## Crystals that contain yttrium and their minimum direct gap and formation energy

I ran 11 crystals that contain yttrium through CP2K at the LDA level. The table gives their minimum direct gap and formation energy.

```
crystal,minimum direct gap (eV),formation energy (eV/atom)
YScN2 (P-4m2),1.91,-1.89
YScAl2N4 (Cm),1.64,-1.75
Y2ScInN4 (P4mm),0.23,-1.64
YAlGa2As4 (Pm),0.71,-0.43
KYTe2 (R-3m),2.01,-1.48
YScIn2N4 (R-3m),2.08,-1.13
YN (P6_3/mmc),0.74,-2.02
YInCdO4 (R3m),1.03,-2.21
YGa5N6 (P-3m1),0.67,-0.57
YAsO4 (I4_1/amd),3.99,-2.60
Y2Sc5InN8 (C222),0.32,-1.99
```

Y2ScInN4 has the smallest minimum direct gap here, 0.23 eV. At the other end is YAsO4, with 3.99 eV. In this set, formation energy and minimum direct gap look unrelated.

Not all of these crystals may be possible to make. The calculations do not show that, and some exist only on paper.